Below are 10 point defects in crystals that contain tin with their maximum gap near the Fermi level, change in volume per atom and distance to the site's neighbours, all computed with LDA using CP2K.

| crystal | crystal structure | defect | max. gap near the Fermi level (eV) | change in volume (%) | mean distance to neighbours (Å) |
|---|---|---|---|---|---|
| GeSnSe2S2 | Pm | Bi-doped, cell of 24 atoms | 0.3 | 2.593 | 2.7741 |
| Sn2S3 | Pnma | 6.25% Bi | 0.3 | 0.676 | 2.7307 |
| SiSn | R3m | 6.67% Sb | 0.2 | 0.521 | 2.6088 |
| Sn2SeS3 | P3m1 | Ge-doped, cell of 24 atoms | 0.3 | −1.666 | 2.5041 |
| Al2Ga2SnO8 | C2/m | 6.25% Cl | 2.2 | 7.237 | 2.4486 |
| ZnSnSe2 | R3m | 25% Al | 0.4 | 0.194 | 2.3711 |
| SnO2 | I4_1/amd | Bi-doped, cell of 30 atoms | 1.0 | 3.120 | 2.1759 |
| ZnSn3O4 | I4mm | 8.33% Sb | 1.1 | −1.005 | 2.1263 |
| ZnSnO3 | R3c | Ga-doped, cell of 40 atoms | 1.5 | −1.286 | 2.0133 |
| SnSe2O6 | Pa-3 | Ge-doped, cell of 36 atoms | 3.4 | −4.250 | 1.8735 |

The maximum gap near the Fermi level is largest for Ge-doped SnSe2O6 (3.4 eV) and smallest for SiSn with 6.67% Sb (0.2 eV). Sorting by distance to the site's neighbours roughly reverses the order by maximum gap near the Fermi level, with smaller maximum gaps near the Fermi level mostly among crystals of larger distance to the site's neighbours.

An exception: Bi-doped GeSnSe2S2 has a larger distance to the site's neighbours than SiSn with 6.67% Sb (2.7741 Å against 2.6088 Å), yet its maximum gap near the Fermi level is larger (0.3 eV against 0.2 eV). The same deviation occurs for Al2Ga2SnO8 with 6.25% Cl and Bi-doped SnO2. With 2.4486 Å against 2.1759 Å, Al2Ga2SnO8 with 6.25% Cl has the larger distance to the site's neighbours, yet its maximum gap near the Fermi level of 2.2 eV is larger than the 1.0 eV of Bi-doped SnO2. Crystals that contain oxygen (5 in the table) average 1.8 eV in maximum gap near the Fermi level, while the others average 0.3 eV.